Crystals of two elements compared by net spin moments per atom

Calculations with PBEsol in GPAW 26.7.0 supplied the net spin moments per atom for the 14 crystals of two elements listed here. All structures entered the calculations already relaxed, the relaxation having been done with PBE. The mean atomic mass in the table is not a result of the calculations. It follows directly from the chemical formula.

```
crystal    structure  mean atomic mass (u)  net moment per atom (μB)
Fe3Pb          Fm-3m                    94                       1.7
MnGa          P4/mmm                    62                       1.3
Ni2Rh      CdI2 type                    73                       0.6
MnO2          P4_2nm                    29                       0.0
CoAg            Fdd2                    83                       0.9
FeSi          P6/mmm                    42                       0.6
Fe3Co           Cmmm                    57                       2.2
MnIn4          Im-3m                   103                       0.0
FeS      zinc blende                    44                       0.2
NiCu5          P-6m2                    63                       0.0
FeNi            R-3m                    57                       1.6
Fe4Co3            R3                    57                       2.1
TiCu       CsCl type                    56                       0.4
Fe3O4          Fd-3m                    33                       1.8
```

Knowing the mean atomic mass of one of these crystals says little about its net spin moment per atom.